## Formation energy, density and mean nearest-neighbour distance of crystals that contain carbon

We calculated the formation energy, density and mean nearest-neighbour distance of 10 crystals that contain carbon. The method was WC. The calculations ran in SIESTA 5.4.2. The mean atomic mass is not a result of the calculations. It follows from the formula.

| crystal | structure | mean atomic mass (u) | formation energy (eV/atom) | density (g/cm³) | mean nearest-neighbour distance (Å) |
|---|---|---|---|---|---|
| ZrSiC2 | P3m1 | 35.83 | -0.046 | 4.5 | 1.9636 |
| SiC | NiAs type | 20.05 | 0.475 | 3.9 | 2.0415 |
| CaAl2C2 | P2/m | 23.61 | 0.163 | 2.7 | 2.0906 |
| Hf3Ti3C4 | P3m1 | 72.71 | -0.790 | 8.8 | 2.1564 |
| Hf2VC3 | I4/mmm | 73.99 | -0.762 | 10.9 | 2.1572 |
| Ti6AlSiC4 | P-6m2 | 32.53 | -0.922 | 4.4 | 2.2095 |
| Hf4CN3 | Pm-3m | 96.00 | -1.934 | 13.7 | 2.2672 |
| NbAlWC | P6_3mc | 78.93 | -0.338 | 9.5 | 2.2971 |
| SiGePb4C2 | Pm | 119.19 | 1.088 | 7.9 | 2.4318 |
| Ge2Pb5C3 | P3m1 | 121.73 | 1.124 | 8.7 | 2.4861 |

Hf4CN3 has the highest density, with 13.7 g/cm³. CaAl2C2 has the lowest, with 2.7 g/cm³. As a rule, a higher mean atomic mass goes with a higher density in this table. An exception is SiGePb4C2. Its mean atomic mass of 119.19 u is higher than the 73.99 u of Hf2VC3. Its density of 7.9 g/cm³ is lower than the 10.9 g/cm³ of Hf2VC3. Compare SiGePb4C2 with Hf2VC3. SiGePb4C2 has the heavier atoms. But its volume per atom is 25.1 Å³, while that of Hf2VC3 is 11.3 Å³. Because density is mass over volume, the larger volume makes SiGePb4C2 the less dense crystal. Averaged over the 3 crystals that contain hafnium, the density is 11.1 g/cm³. Averaged over the others, it is 5.9 g/cm³.